Calculated elastic constant C44 and formation energy of crystals of space group P6/mmm

Calculated values of the elastic constant C44 and formation energy are presented for 6 crystals of space group P6/mmm. The calculations were carried out with VASP at the LDA level.

```
crystal,C44 (GPa),formation energy (eV/atom)
TiB2,286.24,-1.141
MgTiB4,88.97,-0.625
MgB2,81.86,-0.158
In2Ni3Au,42.47,-0.061
RbC8,4.63,-0.057
BaLi5,3.15,0.028
```

The highest elastic constant C44 in the table belongs to TiB2 (286.24 GPa), and the lowest to BaLi5 (3.15 GPa). The formation energy and the elastic constant C44 place the crystals in strictly opposite orders. The mean elastic constant C44 is 152.36 GPa for the 3 crystals that contain boron and 16.75 GPa for all others.